Results for point defects in crystals that contain tungsten: defect formation energy and density of states near the Fermi level

The table below gives the defect formation energy and density of states near the Fermi level of 17 point defects in crystals that contain tungsten, all calculated with PBEsol in GPAW.

| crystal | crystal structure | defect | defect formation energy (eV) | DOS within 0.4 eV of the Fermi level (states/eV per atom) |
|---|---|---|---|---|
| AlWMo2 | Heusler | Mo-on-Al antisite, cell of 32 atoms | -0.33 | 0.85 |
| Re2W | P-3m1 | W-on-Re antisite (next to 9 Re and 3 W), cell of 24 atoms | 0.53 | 0.85 |
| Al4NiCuW2 | P4/mmm | Ni-on-Cu antisite, cell of 32 atoms | -0.41 | 0.76 |
| ReW3 | Pm-3n | Re vacancy, cell of 31 atoms | 3.97 | 0.66 |
| ZrWC | P3m1 | W vacancy, cell of 26 atoms | 3.86 | 0.60 |
| Ti2NbWO8 | Cmmm | O vacancy (next to 1 Nb and 2 Ti), cell of 23 atoms | 5.97 | 0.52 |
| YTaW4 | F-43m | Ta-on-W antisite, cell of 24 atoms | 0.10 | 0.51 |
| VW2N3 | P-6m2 | W-on-V antisite, cell of 24 atoms | 2.20 | 0.47 |
| TaW3 | Fm-3m | W-on-Ta antisite, cell of 32 atoms | 0.37 | 0.39 |
| VW4Si7Ge3 | Cm | Si vacancy (site 6 of 7), cell of 29 atoms | 2.85 | 0.37 |
| WSiC2 | P6_3mc | Cu interstitial, cell of 33 atoms | 1.25 | 0.37 |
| W3MoSi7Ge | Pmm2 | Si vacancy (site 4 of 5), cell of 23 atoms | 2.93 | 0.35 |
| ZrTiWSi6 | P2 | Zr vacancy, cell of 35 atoms | 3.91 | 0.34 |
| Al12W | Im-3 | Al interstitial, cell of 27 atoms | 2.24 | 0.30 |
| WSi2 | I4/mmm | Si-on-W antisite, −3.6% biaxial strain in the (001) plane, cell of 27 atoms | 5.17 | 0.25 |
| WSiGe | Amm2 | Si-on-Ge antisite (next to 2 Ge, 3 Si and 5 W), cell of 24 atoms | -0.57 | 0.20 |
| Al5CuWMo | P4/mmm | Cu vacancy, cell of 31 atoms | 1.48 | 0.19 |

The defect formation energy hardly differs between the Re vacancy in ReW3 (3.97 eV) and the Zr vacancy in ZrTiWSi6 (3.91 eV), whereas the density of states near the Fermi level does: 0.66 states/eV per atom for the Re vacancy in ReW3, 0.34 states/eV per atom for the Zr vacancy in ZrTiWSi6. There is no obvious link between the defect formation energy and the density of states near the Fermi level here. The 6 crystals that contain silicon have a mean density of states near the Fermi level of 0.31 states/eV per atom, compared with 0.55 states/eV per atom for the rest.

Each defect is neutral, and its energy is taken relative to the pure elements for the atoms exchanged.